## Calculated band gaps of crystals of two elements

Below are 11 crystals of two elements with their band gaps, as calculated using the unnamed code with HSE06. All geometries come from an earlier relaxation with PBEsol. No calculation is behind the mean atomic mass. It is fixed by the formula.

```
crystal,structure,band gap (eV),mean atomic mass (u)
Ti8Cr,I4/mmm,0.00,48
Si3N4,P6_3/m,5.76,20
Ni2O3,R-3c,0.00,33
Ti2Co,I4/mmm,0.00,52
TiO2,P3_121,5.09,27
Sc2O3,P-3m1,5.22,28
CuCl,zinc blende,2.46,49
TiO2,fluorite,2.64,27
Al3Ni5,Cmmm,0.00,47
CoO,P4_2/mmc,0.00,37
NiO,P4_2/mmc,2.30,37
```

By and large, mean atomic mass decreases as band gap increases across these crystals. Against the tendency, CuCl shows a larger band gap than Ni2O3 (2.46 eV vs. 0.00 eV), while its mean atomic mass is higher (49 u vs. 33 u).